Calculated minimum direct gap, formation energy and effective electron mass for crystals of space group R-3m

The table below gives the minimum direct gap, formation energy and effective electron mass for 17 crystals of space group R-3m. All numbers come from HSE06 calculations run in VASP.

\begin{tabular}{lrrr}
\hline
crystal & minimum direct gap (eV) & formation energy (eV/atom) & electron mass (mₑ) \\
\hline
InAuS2 & 2.139 & -0.48 & 0.2 \\
GaAuS2 & 2.492 & -0.47 & 0.3 \\
AlAuS2 & 3.075 & -0.83 & 0.3 \\
InAgO2 & 2.539 & -1.12 & 0.3 \\
ZnGeN2 & 2.456 & 0.15 & 0.3 \\
Cs2Sn2O3 & 1.712 & -1.42 & 0.3 \\
Cs2Pb2O3 & 2.093 & -1.22 & 0.4 \\
ScAuO2 & 2.998 & -2.36 & 0.4 \\
AlCuS2 & 3.403 & -0.86 & 0.4 \\
YGaN2 & 3.172 & -0.89 & 0.4 \\
GaCuO2 & 3.833 & -1.46 & 0.5 \\
SrCaO2 & 5.199 & -2.89 & 0.5 \\
LiScO2 & 5.422 & -3.02 & 0.6 \\
YCuS2 & 3.708 & -1.56 & 0.7 \\
CuScO2 & 3.707 & -2.58 & 0.7 \\
ScCuS2 & 3.225 & -1.44 & 0.7 \\
CsIBr2 & 3.348 & -1.12 & 0.8 \\
\hline
\end{tabular}

- Most crystals with a larger effective electron mass also show a larger minimum direct gap. This does not have to hold for every pair.
- One exception can be seen when CsIBr2 is compared with SrCaO2. CsIBr2 has the larger effective electron mass, 0.8 mₑ against 0.5 mₑ. But its minimum direct gap is smaller, 3.348 eV against 5.199 eV.
- Likewise, Cs2Pb2O3 and AlAuS2 go against the tendency. The effective electron mass is larger for Cs2Pb2O3 (0.4 mₑ) than for AlAuS2 (0.3 mₑ). The minimum direct gap of Cs2Pb2O3 (2.093 eV) is nevertheless smaller than that of AlAuS2 (3.075 eV).